# Calculated electron affinity and ionisation energy of single layers

Listed here are 9 single layers with their electron affinity and ionisation energy, calculated at the PBE+D3(BJ) level using VASP 6.6.1. The crystal structures were relaxed beforehand with a different method, r2SCAN.

```
crystal	electron affinity (eV)	ionisation energy (eV)
BiSbTe2Se	4.486	5.2
Bi2Sb2Te4SeS	4.456	5.2
BiSbTe2S	4.424	5.2
In2Sb4Te3Se6	5.090	5.4
Bi2Sb4Te3Se6	4.758	5.5
Ga2InSe2S	4.018	5.8
Mg2ZnCl6	3.026	7.9
CaMg4ZnCl12	3.148	8.1
CaMg2Cl6	2.638	8.2
```

As a tendency, the ionisation energy and the electron affinity run in opposite directions: the crystals whose ionisation energy is higher mostly have an electron affinity that is smaller. The tendency does not hold for Bi2Sb4Te3Se6 and BiSbTe2S. The ionisation energy is 5.5 eV for Bi2Sb4Te3Se6 and 5.2 eV for BiSbTe2S, so it is higher for Bi2Sb4Te3Se6, whereas the electron affinity of Bi2Sb4Te3Se6 (4.758 eV) is larger than that of BiSbTe2S (4.424 eV).

In2Sb4Te3Se6 and BiSbTe2Se form another exception. In my results the ionisation energy of In2Sb4Te3Se6 is 5.4 eV and that of BiSbTe2Se is 5.2 eV, making it the higher ionisation energy of the two. The electron affinity of In2Sb4Te3Se6, however, is 5.090 eV, which is larger than the 4.486 eV found for BiSbTe2Se. In2Sb4Te3Se6 has the largest electron affinity in the table, at 5.090 eV, while CaMg2Cl6 has the smallest, at 2.638 eV.